Below are the minimum optical phonon frequency, shear modulus and density for 14 crystals that contain ruthenium. All values come from PET-MAD-S 1.6 calculations that I ran in UPET.

```
crystal	structure	min. optical phonon at Γ (cm⁻¹)	shear modulus (GPa)	density (g/cm³)
Li2AlRu	F-43m	236.99	38.42	4.43
ZnRuP2	R3m	67.49	6.62	5.07
Sc3Ru2	P6_3/m	20.71	29.22	5.65
SrHfRu4Si4	C2/m	35.78	72.13	7.98
NbAl2Ru3	P-3m1	181.65	120.60	8.81
Ru2AsP	Pmn2_1	94.33	84.57	8.90
TiNbRu2	P4/mmm	124.77	83.17	9.27
TiRu3	Immm	-79.64	98.00	10.35
AlRu2W	Heusler	133.93	83.10	12.06
TaNb2Ru9	P4/mmm	82.03	86.31	12.14
TaNbRu6	P4/mmm	100.23	85.98	12.55
Ru11W	R32	105.03	139.80	13.08
PtRu7	Fmm2	94.76	139.32	13.66
Ru2W	cubic Laves	-130.17	118.28	14.55
```

Comparing density with minimum optical phonon frequency across these crystals gives no recognisable trend. I find the highest minimum optical phonon frequency for Li2AlRu, 236.99 cm⁻¹, and the lowest minimum optical phonon frequency for Ru2W, -130.17 cm⁻¹. Reading the phonon frequencies: I have written imaginary frequencies with a minus sign, and any such frequency shows that the structure is not stable in this form.